### Computed entropy at 298 K and mean nearest-neighbour distance across crystals of space group P-43m

This section collects entropy at 298 K and mean nearest-neighbour distance for 20 crystals of space group P-43m. The values are results of PBEsol calculations carried out with VASP 6.6.1.

```
crystal      entropy at 298 K (J/(K·mol of atoms))  mean nearest-neighbour distance (Å)
Mg4Ag4Bi3Sb                                  42.45                               2.8337
Mg3HgTe4                                     42.50                               2.7913
SiSn7                                        41.17                               2.7094
YSc3Ni4Bi4                                   34.73                               2.6810
Mg4NiAg3Sb4                                  36.64                               2.6753
Mg4Cu4SnSb3                                  33.98                               2.6630
Cd3HgSe4                                     44.73                               2.6403
Cd4Se3S                                      41.36                               2.5770
Hg4SeS3                                      45.39                               2.5676
CdHg3S4                                      41.84                               2.5371
Cd3HgS4                                      38.05                               2.5287
Ti4NiPt3Ge4                                  29.27                               2.4810
Zn3HgSe4                                     39.54                               2.4762
In4AsN3                                      27.84                               2.2511
In4PN3                                       25.90                               2.2330
Al4As3N                                      24.55                               2.1624
InB3P4                                       16.55                               2.0890
Ge5C3                                        19.61                               2.0798
Zn4SO3                                       24.64                               2.0358
Ga4PN3                                       19.74                               2.0316
```

There is a general tendency for the entropy at 298 K to be higher in crystals whose mean nearest-neighbour distance is larger. Not every pair follows the rule. For SiSn7 the mean nearest-neighbour distance is 2.7094 Å and for Hg4SeS3 it is 2.5676 Å, yet the entropy at 298 K of SiSn7 (41.17 J/(K·mol of atoms)) is lower than that of Hg4SeS3 (45.39 J/(K·mol of atoms)). If the table is split into the 3 crystals that contain phosphorus and the remainder, the mean entropy at 298 K is 20.73 J/(K·mol of atoms) in the first group and 35.78 J/(K·mol of atoms) in the second. The entropy at 298 K ranges from 16.55 J/(K·mol of atoms) for InB3P4 to 45.39 J/(K·mol of atoms) for Hg4SeS3.